## Calculated elastic constant C44, Poisson's ratio and Young's modulus for a set of crystals that contain carbon

The table below gives the elastic constant C44, Poisson's ratio and Young's modulus of 8 crystals that contain carbon, all calculated with r2SCAN in VASP.

```
crystal  structure  C44 (GPa)  Poisson's ratio  Young's modulus (GPa)
Y3TlC        Pm-3m         67             0.17                  165.1
Sc3TlC       Pm-3m         86             0.17                  208.0
Sc3PbC       Pm-3m         78             0.18                  195.2
Si2PbC3     P6_3mc         96             0.21                  298.4
Zr2BC       P4/mmm        109             0.24                  306.8
ZrTaC2       P-3m1        225             0.21                  498.6
Sc3AlC       Pm-3m         86             0.17                  209.9
Hf4C3N       Pm-3m        201             0.19                  497.3
```

The 3 crystals that contain scandium have a mean Poisson's ratio of 0.17. For the others the mean is 0.20. Crystals with a higher Poisson's ratio mostly have a higher elastic constant C44 as well, though not without exceptions. An exception is Sc3PbC: its Poisson's ratio is higher than that of Sc3TlC (0.18 against 0.17), yet its elastic constant C44 is lower (78 GPa against 86 GPa).